### Table: net spin moment per atom and band gap on the k-point mesh of crystals of space group P1

For 9 crystals of space group P1, the net spin moment per atom and band gap on the k-point mesh were calculated with PBE+U using VASP 6.6.1. The results are tabulated below. A gap below 0.1 eV counts as zero. Unlike the other columns, the mean atomic mass followed directly from the formula.

```
crystal       net moment per atom (μB)  gap on the k-point mesh (eV)  mean atomic mass (u)
Ba3NbV2O9                         0.20                          0.46                  50.1
VCrOF5                            0.17                          2.41                  26.7
Na3Cr4Co5O16                      0.50                          0.69                  29.6
Ca4Cr3MoO12                       0.10                          0.71                  30.2
V4Zn2O9                           0.40                          0.90                  31.9
YFeGeO5                           0.21                          2.16                  37.2
Sr3Ti4V2O15                       0.08                          0.00                  33.2
Rb4CdCo3F12                       0.45                          3.18                  43.0
MnFe7Bi4O18                       0.03                          1.33                  52.3
```

Comparing the net spin moment per atom with the band gap on the k-point mesh gave no clear pattern for this set. At the top of the range for band gap on the k-point mesh stood Rb4CdCo3F12 with 3.18 eV, and at the bottom stood Sr3Ti4V2O15 with 0.00 eV.